## Formation energy, volume per atom and maximum atomic spin moment in a set of crystals that contain strontium

For 16 crystals that contain strontium, the formation energy, volume per atom and maximum atomic spin moment were obtained from PBE calculations carried out with VASP, and the results are collected in the following table.

```
crystal     structure  formation energy (eV/atom)  volume per atom (Å³)  max. spin moment of an atom (μB)
Sr4Mn5As5        Amm2                      -0.448                  23.1                               3.8
Sr2MnGe3         Pnnm                      -0.366                  24.6                               3.7
SrCrIn4          Cmcm                      -0.093                  26.4                               3.5
SrMnSn2        I4/mmm                      -0.182                  28.5                               3.5
Sr2AlFe2           C2                       0.275                  24.9                               2.2
SrCoSO2        P4/mmm                      -1.157                  14.6                               1.9
BaSr2VAs3        Cmce                      -0.899                  30.5                               1.8
SrCaTiFeO6      F-43m                      -2.534                  11.3                               1.6
BaSrCoPb3        Fddd                      -0.171                  34.1                               1.4
BaSr2Ru3O9     P4/mmm                      -1.768                  12.7                               1.4
SrRu2PbO6       I-42m                      -1.386                  12.5                               1.2
BaSrCuWO6         I-4                      -2.248                  13.4                               0.6
SrCo2As2       I4/mmm                      -0.610                  18.4                               0.5
SrCr2Al9       P6/mmm                      -0.079                  18.4                               0.0
SrFe2Si9         C2/c                      -0.176                  16.2                               0.0
SrMgNi           Pnma                      -0.061                  23.8                               0.0
```

Of all the entries, BaSrCoPb3 shows the largest volume per atom (34.1 Å³) and SrCaTiFeO6 the smallest (11.3 Å³). As a rule, those crystals whose formation energy is higher also have a volume per atom that is larger.

Not every crystal fits. SrCr2Al9 has a higher formation energy than BaSr2VAs3 (-0.079 eV/atom against -0.899 eV/atom), but a smaller volume per atom (18.4 Å³ against 30.5 Å³). Averaged over the 5 crystals that contain oxygen, the volume per atom is 12.9 Å³. For the remaining crystals the average is 24.4 Å³. Volumes calculated with PBE tend to be slightly larger than measured ones, so the densities are slightly too low.